In this example, SevenNet and SevenNet-0 were used to calculate the density and volume per atom for 13 crystals of four elements, and the results are collected in the table below. The column with the mean atomic mass is worked out from the formula and is not an output of the calculations.

```
crystal      structure  density (g/cm³)  mean atomic mass (u)  volume per atom (Å³)
Mg8As4Br3Cl       R-3m            3.512                    48                  22.7
WSiGe2O8            P3            3.207                    40                  20.9
ZnCoSO            P3m1            4.666                    43                  15.3
Ba2SrZr3O9        Cmmm            5.681                    52                  15.2
In2Cd3SnO8          Cm            6.468                    58                  14.9
CaMnCoP2         I-4m2            4.958                    43                  14.5
CrWSi2Ge2         Amm2            8.749                    73                  13.8
NiRuSiGe          P4mm            8.512                    65                  12.7
Na2TaSbO6          R-3            6.135                    44                  12.0
Sc2AlBN4          P3m1            3.324                    23                  11.5
YSc2Ga3N6         P3m1            5.841                    39                  11.2
Li2VGaO4          P2/m            4.383                    25                   9.4
Li2NiCuO4         Imma            4.618                    25                   9.0
```

As a general pattern, the density tends to be higher where the mean atomic mass is higher. Some crystals may not follow it. Looking closely, Mg8As4Br3Cl and YSc2Ga3N6 do not fit the pattern. The mean atomic mass is 48 u for Mg8As4Br3Cl and 39 u for YSc2Ga3N6, while the density is 3.512 g/cm³ for Mg8As4Br3Cl and 5.841 g/cm³ for YSc2Ga3N6, so the density of Mg8As4Br3Cl is lower. Although the atoms of Mg8As4Br3Cl are heavier than those of YSc2Ga3N6, they take up more room (22.7 Å³ against 11.2 Å³ per atom). Density is mean atomic mass over volume per atom, and here the larger volume outweighs the larger mass, so Mg8As4Br3Cl is less dense. A second exception appears when we compare WSiGe2O8 with Li2VGaO4. Of the two, WSiGe2O8 has the higher mean atomic mass (40 u against 25 u), yet its density is lower than that of Li2VGaO4 (3.207 g/cm³ against 4.383 g/cm³). Since density is mean atomic mass divided by volume per atom, heavier atoms can be outweighed by a larger volume. That is what happens for WSiGe2O8: its volume per atom is 20.9 Å³, against 9.4 Å³ for Li2VGaO4, so it ends up less dense despite its heavier atoms. If we average separately, the 3 crystals that contain germanium reach a mean density of 6.823 g/cm³, and the rest reach 4.959 g/cm³.